Listed here are 12 crystals with the antifluorite structure together with their lattice parameter a, density and band gap. The values come from WC calculations run in Quantum ESPRESSO 7.5. The mean atomic mass is not a result of the calculations. It follows directly from the formula.

| crystal | a (Å) | mean atomic mass (u) | density (g/cm³) | band gap (eV) |
|---|---|---|---|---|
| Li2S | 5.67 | 15.3 | 1.670 | 3.20 |
| Li2Se | 5.95 | 31.0 | 2.931 | 2.83 |
| Li2Te | 6.46 | 47.2 | 3.480 | 2.35 |
| Rb2S | 7.69 | 67.7 | 2.965 | 2.07 |
| Rb2Te | 8.44 | 99.5 | 3.294 | 1.98 |
| Rb2Se | 7.95 | 83.3 | 3.301 | 1.91 |
| Rb2O | 6.70 | 62.3 | 4.138 | 1.53 |
| Ga2Au | 6.10 | 112.1 | 9.866 | 0.00 |
| Al2Pt | 5.90 | 83.0 | 8.046 | 0.00 |
| In2Pt | 6.39 | 141.6 | 10.815 | 0.00 |
| Al2Co | 5.61 | 37.6 | 4.256 | 0.00 |
| Ga2Pt | 5.93 | 111.5 | 10.671 | 0.00 |

As a rule, the band gap is smaller where the density is higher, though the trend is not strict. Compare Li2Te with Rb2Te: the density is 3.480 g/cm³ for Li2Te and 3.294 g/cm³ for Rb2Te, so Li2Te has the higher density. Its band gap, however, is larger, 2.35 eV against 1.98 eV. Along Rb2O 1.53 eV, Rb2S 2.07 eV, Rb2Se 1.91 eV, Rb2Te 1.98 eV, the band gap follows no single direction as the element moves down its group.